Each row of the table belongs to one of 7 films with (110) faces that contain tellurium and gives ionisation energy and band gap, calculated with HSE06 in VASP 6.6.1.

```
crystal        crystal structure    film  ionisation energy (eV)  band gap (eV)
GeSn4Te5(110)                 I4  13.9 Å                     4.6            1.2
In2GeTe(110)               I-42d   9.0 Å                     4.9            1.3
Pb3TeSe2(110)               P2/m   7.6 Å                     5.2            1.2
HgZnTe2(110)               I-42d  13.4 Å                     5.5            1.6
ZnBeTe2(110)               I-42d   8.3 Å                     5.8            2.8
MgHgTe2(110)               I-42d  13.7 Å                     5.8            2.0
MgZnTe2(110)               I-42d  20.0 Å                     6.0            2.8
```

As a rule, a larger band gap goes with a higher ionisation energy in this table. Compare In2GeTe(110) with Pb3TeSe2(110): In2GeTe(110) has the larger band gap, 1.3 eV against 1.2 eV, and still its ionisation energy (4.9 eV) is lower than that of Pb3TeSe2(110) (5.2 eV).